Elastic constant C11, Young's modulus and Debye temperature of crystals that contain oxygen

For this exercise I calculated the elastic constant C11, Young's modulus and Debye temperature of 9 crystals that contain oxygen with PBEsol, running VASP, and collected the results in the table below.

| crystal | C11 (GPa) | Young's modulus (GPa) | elastic Debye temperature (K) |
|---|---|---|---|
| NaTiO2 (R-3m) | 291 | 216.7 | 699 |
| V2Cd2O7 (Fd-3m) | 298 | 233.7 | 580 |
| Sr2ZrSnO6 (P4/mmm) | 283 | 234.5 | 553 |
| BaGe2PbO6 (Fm-3m) | 274 | 279.7 | 537 |
| Be4Se3O (P-43m) | 161 | 161.2 | 535 |
| ScAlGaBiO6 (R3) | 315 | 201.3 | 507 |
| AlBiO3 (R3c) | 309 | 206.1 | 460 |
| MgZn2O3 (P3m1) | 216 | 114.7 | 438 |
| Rb2IBrO6 (R3m) | 48 | 37.5 | 235 |

- No crystal in the table has a Debye temperature above that of NaTiO2 (699 K) or below that of Rb2IBrO6 (235 K).
- Crystals with a higher Young's modulus mostly have a higher Debye temperature as well.
- Among the exceptions I count BaGe2PbO6 and NaTiO2. Here the crystal with the higher Young's modulus, BaGe2PbO6 (279.7 GPa against 216.7 GPa), has the lower Debye temperature (537 K against 699 K).